Calculated transverse speed of sound, electron mean free path at 300 K and phonon-limited resistivity at 300 K for crystals that contain carbon

Calculations with PBEsol in the unnamed code gave the transverse speed of sound, electron mean free path at 300 K and phonon-limited resistivity at 300 K for 12 crystals that contain carbon, which are tabulated below.

| crystal | structure | transverse speed of sound (km/s) | electron mean free path at 300 K (nm) | resistivity from phonons at 300 K (μΩ cm) |
|---|---|---|---|---|
| Hf2Nb2C3 | I4/mmm | 3.6 | 2.9 | 50.4 |
| Ta3VCN3 | P3m1 | 4.1 | 6.1 | 26.5 |
| ScNbC2 | R-3m | 5.4 | 14.4 | 20.5 |
| HfVWC2 | R3m | 3.6 | 8.1 | 20.2 |
| Ti3CN2 | Immm | 6.2 | 6.1 | 13.6 |
| ZrTiC2 | P4/nmm | 5.4 | 16.9 | 22.8 |
| HfTi2C2N | I4mm | 4.9 | 7.2 | 19.4 |
| Hf2PC | P-3m1 | 2.7 | 2.2 | 84.0 |
| WMoC | I4_1md | 3.8 | 5.9 | 21.2 |
| HfMo2SiC4 | P3m1 | 2.7 | 2.7 | 175.5 |
| NbRuMoC | P-6m2 | 3.5 | 2.9 | 36.0 |
| TiAl2Mo3C2 | P3m1 | 4.4 | 8.4 | 19.5 |

Averaged over the 4 crystals that contain titanium, the transverse speed of sound was 5.2 km/s. The remaining crystals averaged 3.7 km/s. Across the table, the electron mean free path at 300 K and the transverse speed of sound mostly increased together. Against this tendency, the electron mean free path at 300 K of TiAl2Mo3C2 (8.4 nm) exceeded that of Ti3CN2 (6.1 nm), while the transverse speed of sound of TiAl2Mo3C2, at 4.4 km/s, was lower than that of Ti3CN2, at 6.2 km/s. The calculations did not show that all of the crystals can be prepared. Some of them exist only on paper.